Calculated bulk modulus and effective electron mass are given for 6 crystals of space group P4/mmm, using LDA as implemented in SIESTA.

```json
[
  {"crystal": "GaPb2SbO6", "bulk modulus (GPa)": 173, "electron mass (mₑ)": 0.20},
  {"crystal": "Mg2ZnCdO4", "bulk modulus (GPa)": 178, "electron mass (mₑ)": 0.22},
  {"crystal": "InSb2BrO4", "bulk modulus (GPa)": 91, "electron mass (mₑ)": 0.22},
  {"crystal": "CaMgSe2", "bulk modulus (GPa)": 59, "electron mass (mₑ)": 0.26},
  {"crystal": "NaLiBr2", "bulk modulus (GPa)": 29, "electron mass (mₑ)": 0.31},
  {"crystal": "NaLiCl2", "bulk modulus (GPa)": 35, "electron mass (mₑ)": 0.41}
]
```

The highest bulk modulus in the table belongs to Mg2ZnCdO4 (178 GPa), the lowest to NaLiBr2 (29 GPa). The data show a tendency for bulk modulus to be lower where effective electron mass is larger. An exception is Mg2ZnCdO4, whose effective electron mass of 0.22 mₑ exceeds that of GaPb2SbO6 (0.20 mₑ), yet whose bulk modulus (178 GPa) is higher than that of GaPb2SbO6 (173 GPa). A mean bulk modulus of 147 GPa is found for the 3 crystals that contain oxygen. The remaining crystals average 41 GPa. No conclusion on whether these crystals can be made follows from the calculations, and some have never been made.